Data set: single layers and their electron affinity, energy above the bulk and band gap

The table lists 14 single layers together with their electron affinity, energy above the bulk and band gap. All values were calculated with PBE+D3(BJ) in VASP.

```
crystal     electron affinity (eV)  energy above the bulk (J/m²)  band gap (eV)
YScCl6                       4.062                         0.169          4.156
BiClO                        4.642                         0.425          2.792
Bi2BrClO2                    4.712                         0.356          2.595
LiBiBr4                      4.438                         0.198          2.539
LiCuBr2                      3.031                         0.287          2.439
BiSbI6                       3.896                         0.199          2.299
Pd3P2S8                      4.590                         0.436          1.784
CuAuO4F2                     5.986                         0.249          1.017
HfIN                         4.000                         0.363          0.968
Bi3SbTe6                     4.307                         0.452          0.923
HfPt3Se8                     4.576                         0.490          0.638
Zr2HfSe6                     5.090                         0.438          0.410
LiHf2CuSe5                   4.196                         0.543          0.393
CrSiTe3                      4.456                         0.433          0.369
```

For LiHf2CuSe5 the energy above the bulk is 0.543 J/m², the highest value in the table. For YScCl6 it is 0.169 J/m², the lowest value. There is a general trend between the energy above the bulk and the band gap. It is not strict, but a higher energy above the bulk mostly means a smaller band gap. BiClO and BiSbI6 run against this tendency. Although BiClO has the higher energy above the bulk (0.425 J/m², compared with 0.199 J/m² for BiSbI6), its band gap of 2.792 eV is larger than the 2.299 eV of BiSbI6. We now average the energy above the bulk over two groups. For the 3 crystals that contain selenium, the mean is 0.490 J/m². For all others it is 0.324 J/m².